### Electron affinity, band gap and ionisation energy for a set of single layers that contain sulfur

We calculated the electron affinity, band gap and ionisation energy of 17 single layers that contain sulfur with r2SCAN, using VASP 6.6.1. The results are collected in the table. All structures come from a preceding relaxation carried out with PBEsol.

| crystal | electron affinity (eV) | band gap (eV) | ionisation energy (eV) |
|---|---|---|---|
| Al4Te2SeS | 3.73 | 2.09 | 5.826 |
| TaSeSI2 | 3.59 | 1.58 | 5.176 |
| Bi6Sb2Se11S | 4.91 | 1.03 | 5.934 |
| Sn3Se2S4 | 5.15 | 1.29 | 6.443 |
| HfSnS4 | 6.18 | 0.68 | 6.861 |
| TaNbSe2S2I4 | 3.66 | 1.62 | 5.284 |
| MnPS3 | 5.00 | 0.36 | 5.364 |
| HfSn3Se2S6 | 5.77 | 0.93 | 6.698 |
| Hf3Se5S | 5.50 | 1.21 | 6.709 |
| Zr2TeSeS2 | 5.12 | 0.47 | 5.592 |
| Zr3SeS5 | 5.26 | 1.27 | 6.530 |
| HfS2 | 5.81 | 1.41 | 7.218 |
| HfPtS4 | 5.17 | 1.09 | 6.259 |
| NbSeSI2 | 3.78 | 1.61 | 5.386 |
| ZrSnS4 | 6.24 | 0.61 | 6.845 |
| Zr8TeSe3S12 | 5.26 | 0.77 | 6.028 |
| TiSnS4 | 6.31 | 0.33 | 6.637 |

No crystal in the table exceeds the ionisation energy of HfS2, which is 7.218 eV, and none falls below that of TaSeSI2, which is 5.176 eV. As a rule, the ionisation energy is higher where the electron affinity is larger, though the rule is not strict. The tendency does not hold for MnPS3 and Al4Te2SeS. With 5.00 eV against 3.73 eV, MnPS3 has the larger electron affinity, but with 5.364 eV against 5.826 eV, its ionisation energy is lower. If we separate the 3 crystals that contain iodine from the rest, their mean ionisation energy is 5.282 eV, against 6.353 eV for the rest.